**Crystals of three elements, with calculated formation energy and maximum atomic spin moment**

The following 10 crystals of three elements were calculated with LDA in Quantum ESPRESSO, and the table reports their formation energy and maximum atomic spin moment. The mean atomic mass requires no calculation beyond the chemical formula of each crystal.

```
crystal      structure  mean atomic mass (u)  formation energy (eV/atom)  max. spin moment of an atom (μB)
VOF                R-3                  28.6                       −2.63                              1.49
Cr2MoO9         P4/mmm                  28.7                       −1.76                              0.12
TiClF         P6_3/mmc                  34.1                       −2.13                              0.46
Nb4CrN5           R-3m                  49.4                       −1.26                              1.51
FeCo2Si        Heusler                  50.4                       −0.37                              2.56
Hf3VO8            Amm2                  59.5                       −3.51                              0.82
NiMoSi    half-Heusler                  60.9                        0.00                              0.54
CoCuAg            I4mm                  76.8                        0.31                              1.59
Cs2FeS2           Ibam                  77.2                       −0.96                              2.89
Fe2Pd9Pt        P4/mmm                 105.4                       −0.05                              3.20
```

Among the crystals listed, Fe2Pd9Pt has the largest maximum atomic spin moment, at 3.20 μB, while Cr2MoO9 has the smallest, at 0.12 μB. Taken as a whole, the entries with a higher mean atomic mass also show a larger maximum atomic spin moment in most cases.

The trend does not hold for NiMoSi and Nb4CrN5. Although the mean atomic mass of NiMoSi is higher (60.9 u compared with 49.4 u), its maximum atomic spin moment of 0.54 μB is smaller than the 1.51 μB of Nb4CrN5. Likewise, TiClF has a higher mean atomic mass than VOF (34.1 u and 28.6 u, respectively), but a smaller maximum atomic spin moment (0.46 μB and 1.49 μB). With mean atomic masses of 28.6 u and 28.7 u, VOF and Cr2MoO9 are nearly alike in this respect, but their maximum atomic spin moments, 1.49 μB and 0.12 μB, are clearly apart. Of the crystals in the table, 3 contain iron. Their mean maximum atomic spin moment is 2.88 μB, while that of the rest is 0.93 μB.